Point defects in crystals that contain sodium: maximum atomic spin moment and distance to the site's neighbours

The table below lists the maximum atomic spin moment and distance to the site's neighbours of 11 point defects in crystals that contain sodium, all calculated with PBEsol in VASP.

```json
[
  {"crystal": "NaMnCl3", "crystal structure": "R-3", "defect": "Fe-doped, cell of 30 atoms", "max. spin moment of an atom (μB)": 4.4, "mean distance to neighbours (Å)": 2.4577},
  {"crystal": "NaCrS2", "crystal structure": "R-3m", "defect": "12.5% P", "max. spin moment of an atom (μB)": 2.9, "mean distance to neighbours (Å)": 2.3357},
  {"crystal": "Na2Mn2AsP", "crystal structure": "P4mm", "defect": "O-doped, cell of 24 atoms", "max. spin moment of an atom (μB)": 2.0, "mean distance to neighbours (Å)": 1.9559},
  {"crystal": "Na2SO4", "crystal structure": "Fddd", "defect": "Pt-doped, cell of 28 atoms", "max. spin moment of an atom (μB)": 0.7, "mean distance to neighbours (Å)": 2.5305},
  {"crystal": "NaI", "crystal structure": "rock salt", "defect": "12.5% Te", "max. spin moment of an atom (μB)": 0.4, "mean distance to neighbours (Å)": 3.1963},
  {"crystal": "Na3BiO4", "crystal structure": "P2/c", "defect": "Ge-doped, cell of 32 atoms", "max. spin moment of an atom (μB)": 0.4, "mean distance to neighbours (Å)": 1.9406},
  {"crystal": "NaBr", "crystal structure": "rock salt", "defect": "Hg-doped, cell of 32 atoms", "max. spin moment of an atom (μB)": 0.3, "mean distance to neighbours (Å)": 3.0534},
  {"crystal": "NaFe4Sb12", "crystal structure": "Im-3", "defect": "25% Ni", "max. spin moment of an atom (μB)": 0.3, "mean distance to neighbours (Å)": 2.5596},
  {"crystal": "Na2PdC2", "crystal structure": "P-3m1", "defect": "Ga-doped, −2% biaxial strain in the (0001) plane, cell of 30 atoms", "max. spin moment of an atom (μB)": 0.3, "mean distance to neighbours (Å)": 1.8442},
  {"crystal": "Na3Bi", "crystal structure": "Fm-3m", "defect": "Ge-doped, cell of 32 atoms", "max. spin moment of an atom (μB)": 0.2, "mean distance to neighbours (Å)": 3.1826},
  {"crystal": "Na2TaNbO6", "crystal structure": "R3", "defect": "Hf-doped, cell of 40 atoms", "max. spin moment of an atom (μB)": 0.1, "mean distance to neighbours (Å)": 2.0673}
]
```

The table spans distance to the site's neighbours values from 1.8442 Å for Ga-doped Na2PdC2 up to 3.1963 Å for NaI with 12.5% Te. For these crystals, maximum atomic spin moment and distance to the site's neighbours do not follow each other in any clear way.